Density, volume per atom and lattice parameter c of crystals of space group P4/nmm that contain arsenic

Here are 6 crystals of space group P4/nmm that contain arsenic. Their density, volume per atom and lattice parameter c were calculated with r2SCAN+SOC in the unnamed code.

```
crystal  density (g/cm³)  volume per atom (Å³)    c (Å)
NbSiAs               6.7                16.202   7.9211
MoSiAs               7.2                15.361   7.6933
ThAs2                8.7                24.209   8.6308
Lu2BiAs              8.8                30.030  10.1447
TaSiAs               9.8                16.082   7.8763
WSiAs               10.3                15.415   7.6650
```

Where the lattice parameter c is larger, the volume per atom is mostly larger as well. Compare MoSiAs and WSiAs: the lattice parameter c of MoSiAs is larger (7.6933 Å against 7.6650 Å), while its volume per atom is smaller (15.361 Å³ against 15.415 Å³).